## Calculated static permittivity, electronic permittivity, band gap and minimum optical phonon frequency of crystals of space group P6_3/mmc

Below are the static permittivity, electronic permittivity, band gap and minimum optical phonon frequency of 8 crystals of space group P6_3/mmc. These were computed, not measured. We used LDA as run in the unnamed code.

```json
[
  {"crystal": "ScAlO3", "static relative permittivity": 17, "electronic relative permittivity": 4.085, "band gap (eV)": 4.0, "min. optical phonon at Γ (cm⁻¹)": 136},
  {"crystal": "AlInO3", "static relative permittivity": 10, "electronic relative permittivity": 3.929, "band gap (eV)": 2.5, "min. optical phonon at Γ (cm⁻¹)": 94},
  {"crystal": "GaInO3", "static relative permittivity": 12, "electronic relative permittivity": 4.477, "band gap (eV)": 1.7, "min. optical phonon at Γ (cm⁻¹)": 85},
  {"crystal": "Zr2SN2", "static relative permittivity": 22, "electronic relative permittivity": 9.815, "band gap (eV)": 0.5, "min. optical phonon at Γ (cm⁻¹)": 77},
  {"crystal": "GaCuO2", "static relative permittivity": 10, "electronic relative permittivity": 5.987, "band gap (eV)": 1.2, "min. optical phonon at Γ (cm⁻¹)": 54},
  {"crystal": "GaAgO2", "static relative permittivity": 11, "electronic relative permittivity": 6.368, "band gap (eV)": 0.8, "min. optical phonon at Γ (cm⁻¹)": 39},
  {"crystal": "WSe2", "static relative permittivity": 13, "electronic relative permittivity": 12.898, "band gap (eV)": 0.9, "min. optical phonon at Γ (cm⁻¹)": 25},
  {"crystal": "AlCuS2", "static relative permittivity": 10, "electronic relative permittivity": 7.211, "band gap (eV)": 1.2, "min. optical phonon at Γ (cm⁻¹)": 23}
]
```

Electronic permittivity and band gap tended to move in opposite directions. A higher electronic permittivity usually came with a smaller band gap. ScAlO3 went against this. Its electronic permittivity was higher than that of AlInO3 (4.085 against 3.929). Yet its band gap was larger: 4.0 eV against 2.5 eV. Among the crystals that contain aluminium, 3 in all, the band gap averaged 2.6 eV. The remaining crystals averaged 1.0 eV.